Listed are 17 crystals that contain gallium with their volume per atom, density and density of states near the Fermi level, as calculated with MS2 in GPAW 26.7.0. The mean atomic mass is derived from the formula rather than computed.

\begin{tabular}{lrrrrr}
\hline
crystal & structure & volume per atom (Å³) & density (g/cm³) & mean atomic mass (u) & DOS within 0.2 eV of the Fermi level (states/eV per atom) \\
\hline
Ga2RhRu & Heusler & 13.40 & 10.6 & 86 & 0.27 \\
LiGa2Pd & Heusler & 14.07 & 7.5 & 63 & 0.21 \\
Ga3InAs2N2 & Pm & 17.94 & 5.8 & 63 & 0.11 \\
Li2GaPt & F-43m & 13.51 & 8.6 & 70 & 0.33 \\
GaB2SbN4 & Amm2 & 9.72 & 5.7 & 34 & 0.10 \\
Ga4C & P-43m & 15.87 & 6.1 & 58 & 0.32 \\
LiGa2Ru & Heusler & 13.46 & 7.6 & 62 & 0.41 \\
GaPd & CsCl type & 14.36 & 10.2 & 88 & 0.34 \\
Al2Ga & I4/mmm & 16.56 & 4.1 & 41 & 0.39 \\
ScGaPd2 & Heusler & 15.77 & 8.6 & 82 & 0.47 \\
LiGa6Pd & P4/mmm & 17.91 & 6.2 & 66 & 0.27 \\
Li2GaIr & F-43m & 13.06 & 8.8 & 69 & 0.29 \\
GaP & WC type & 17.42 & 4.8 & 50 & 0.34 \\
GaP & rock salt & 16.81 & 5.0 & 50 & 0.52 \\
GaP & NiAs type & 16.94 & 4.9 & 50 & 0.35 \\
Li2GaAu & F-43m & 14.56 & 8.0 & 70 & 0.29 \\
MgGa6Pd & P4/mmm & 17.97 & 6.3 & 69 & 0.26 \\
\hline
\end{tabular}

There is no evident relation between the density and the density of states near the Fermi level among the crystals listed. GaP (rock salt) has the highest density of states near the Fermi level in the table, 0.52 states/eV per atom. The lowest density of states near the Fermi level, 0.10 states/eV per atom, belongs to GaB2SbN4. The density of LiGa2Pd (7.5 g/cm³) is close to that of LiGa2Ru (7.6 g/cm³), yet their density of states near the Fermi level differs clearly, 0.21 states/eV per atom against 0.41 states/eV per atom. Averaged over the 3 crystals that contain phosphorus, the density of states near the Fermi level is 0.40 states/eV per atom. For the rest it is 0.29 states/eV per atom.